**Young's modulus, minimum optical phonon frequency and bulk modulus for a set of crystals that contain platinum**

Calculations with PET-OMat-S in UPET 0.3.1 were carried out for 12 crystals that contain platinum, and the resulting Young's modulus, minimum optical phonon frequency and bulk modulus are collected in the table.

| crystal | Young's modulus (GPa) | min. optical phonon at Γ (cm⁻¹) | bulk modulus (GPa) |
|---|---|---|---|
| Fe11NiPt4 (Pmmm) | 135.43 | 49.0 | 138 |
| Mn2Co3Pt3 (Pmm2) | 185.19 | 92.9 | 88 |
| HgPt10Si2Pb (Pmmm) | 129.89 | 46.3 | 180 |
| FePt3B4 (Pm) | 146.47 | 72.4 | 242 |
| Al4NiPt2Ru (Cmmm) | 173.00 | 74.2 | 182 |
| CoNiPdPt (Cmmm) | 185.14 | 69.1 | 180 |
| CuPtSn2 (Pnnm) | 93.55 | 45.3 | 108 |
| LaZnPt2 (P4/mmm) | 64.40 | 49.5 | 104 |
| MnCoNi5Pt (Pmmm) | 218.58 | 112.7 | 180 |
| PtAs2 (Pa-3) | 196.76 | 96.8 | 139 |
| MnFeCo3Pt3 (Pmmm) | 247.98 | 102.9 | 103 |
| Ni3Pt (Cu3Au type) | 233.52 | 152.9 | 207 |

The lowest minimum optical phonon frequency is obtained for CuPtSn2 (45.3 cm⁻¹) and the highest minimum optical phonon frequency for Ni3Pt (152.9 cm⁻¹). A higher Young's modulus mostly goes together with a higher minimum optical phonon frequency in this table. A counterexample is given by HgPt10Si2Pb and LaZnPt2. Although HgPt10Si2Pb has the higher Young's modulus (129.89 GPa against 64.40 GPa), a lower minimum optical phonon frequency is obtained for it (46.3 cm⁻¹ against 49.5 cm⁻¹). Of the crystals listed, 3 contain manganese. Their mean minimum optical phonon frequency is 102.8 cm⁻¹, against 72.8 cm⁻¹ for the remainder. These results say nothing about whether all the crystals can be produced. Some of them are purely hypothetical.